Lattice parameter a and density of crystals with the Heusler structure

Below are lattice parameter a and density of 15 crystals with the Heusler structure. The values come from r2SCAN calculations run in VASP. The mean atomic mass column comes from the chemical formula, not from the calculations.

```
crystal  mean atomic mass (u)   a (Å)  density (g/cm³)
CoAg2Bi                   121  6.7985             10.2
HfAu2Sn                   173  6.8009             14.6
CrRu2Si                    71  5.8871              9.2
TaAlRu2                   103  6.1521             11.7
Li2InCd                    60  6.6457              5.5
LiSc2Pt                    73  6.5871              6.8
LiGa2Ni                    51  5.8404              6.8
ScPt2Sn                   138  6.5775             12.9
Li2CdSb                    62  6.7795              5.3
TiZn2Ni                    59  5.9493              7.5
AlGaCo2                    54  5.6619              7.9
BeGaPt2                   117  5.9659             14.7
TiBeCo2                    44  5.5449              6.8
Ni2AuSn                   108  6.1349             12.5
TiTaNb2                   104  6.5728              9.7
```

The table shows a tendency for mean atomic mass to follow lattice parameter a. Crystals with a larger lattice parameter a mostly have a higher mean atomic mass. Compare Li2InCd and BeGaPt2: lattice parameter a is 6.6457 Å and 5.9659 Å, mean atomic mass is 60 u and 117 u. So Li2InCd has the larger lattice parameter a but the lower mean atomic mass. Compare LiSc2Pt and ScPt2Sn: lattice parameter a nearly equal at 6.5871 Å and 6.5775 Å, mean atomic mass well apart at 73 u and 138 u.